In the table, 11 crystals that contain potassium appear with their formation energy, band gap, volume per atom and density. Each value was calculated with PBE in VASP.

| crystal | structure | formation energy (eV/atom) | band gap (eV) | volume per atom (Å³) | density (g/cm³) |
|---|---|---|---|---|---|
| K2PbBr6 | P4/mnc | -1.144 | 0.7 | 36.3 | 3.9 |
| K2CdPbSbP | Pc | -0.266 | 0.2 | 36.1 | 4.2 |
| K2InTl | F-43m | -0.072 | 0.0 | 34.6 | 4.8 |
| KFeTe2 | C2/c | -0.474 | 0.2 | 33.7 | 4.3 |
| Cs3KLi2La2Cl12 | P-4m2 | -2.162 | 4.6 | 31.4 | 3.1 |
| K2AuBi | F-43m | -0.220 | 0.0 | 30.1 | 6.7 |
| KSrN | P4_2/mmc | 0.332 | 0.0 | 27.4 | 2.8 |
| K2LaLuS4 | C2/m | -1.881 | 2.5 | 27.2 | 4.0 |
| KCo2Hg9 | P6/mmm | 0.153 | 0.0 | 25.2 | 10.8 |
| KLa2TaO6 | P4mm | -2.971 | 2.1 | 15.6 | 6.3 |
| KLaSn2O6 | Amm2 | -2.112 | 1.1 | 13.9 | 6.1 |

When the crystals were compared by formation energy and by band gap, a higher formation energy was mostly matched by a smaller band gap. This did not hold for Cs3KLi2La2Cl12 and KLa2TaO6. Although the formation energy was higher for Cs3KLi2La2Cl12 (-2.162 eV/atom) than for KLa2TaO6 (-2.971 eV/atom), the band gap of Cs3KLi2La2Cl12 (4.6 eV) was larger than that of KLa2TaO6 (2.1 eV). Averaged over the 4 crystals that contain lanthanum, the band gap was 2.6 eV. The remaining crystals averaged 0.2 eV. With PBE, calculated band gaps tend to come out smaller than the measured values.